This memo covers 7 films with (100) faces. Their electron affinity, ionisation energy and minimum direct gap come from PBEsol calculations run in SIESTA and are given in the table that follows. The structures used here were first relaxed with PBE. The tabulated values were then calculated on those fixed structures.

```
crystal	crystal structure	film	electron affinity (eV)	ionisation energy (eV)	minimum direct gap (eV)
SiO2(100)	Pna2_1	5.1 Å	2.7	8.468	5.806
YInN2(100)	P4/nmm	6.9 Å	3.5	3.756	0.258
Al5As2P3(100)	–	8 Å, As at the surface	4.2	5.459	1.303
GaAlN2(100)	–	10 Å, Al at the surface	3.5	5.875	2.365
GaInAs2(100)	C2	8.4 Å	3.9	4.961	1.033
Sr2ZrTiO6(100)	I4/m	8.5 Å	2.9	5.711	2.807
CaMgH4(100)	P2_1/m	11.5 Å	3.1	5.491	2.836
```

Of the crystals listed, SiO2(100) has the largest minimum direct gap (5.806 eV) and YInN2(100) has the smallest minimum direct gap (0.258 eV). The table shows a positive tendency between minimum direct gap and ionisation energy. A larger minimum direct gap mostly comes with a higher ionisation energy. A counterexample: CaMgH4(100) (minimum direct gap 2.836 eV, ionisation energy 5.491 eV) and GaAlN2(100) (minimum direct gap 2.365 eV, ionisation energy 5.875 eV). The minimum direct gap of CaMgH4(100) is larger, yet its ionisation energy is lower.